For this table we took 6 films that contain tantalum and ran vdW-DF2 calculations in SIESTA to get their density of states near the Fermi level and work function. The geometries came from an earlier relaxation with PBE.

| crystal | crystal structure | film | DOS within 0.2 eV of the Fermi level (states/eV per atom) | work function (eV) |
|---|---|---|---|---|
| TaNb2Si6(0001) | – | 13 Å, Ta at the surface | 0.68 | 4.21 |
| TaReSi4(110) | C2/m | 9.0 Å | 0.42 | 4.89 |
| Sr2LaTaAs4(100) | C2/m | 7.1 Å | 0.52 | 1.33 |
| HfTaN2(11-20) | P-6m2 | 6.1 Å | 0.45 | 3.80 |
| TaAl2Ni(100) | I-4m2 | 5.7 Å | 0.73 | 4.08 |
| Ta2VC3(001) | Immm | 18.6 Å | 0.54 | 4.04 |

Of all the crystals, TaAl2Ni(100) had the highest density of states near the Fermi level, 0.73 states/eV per atom, and TaReSi4(110) had the lowest density of states near the Fermi level, 0.42 states/eV per atom. Here work function did not follow density of states near the Fermi level in either direction in any clear way.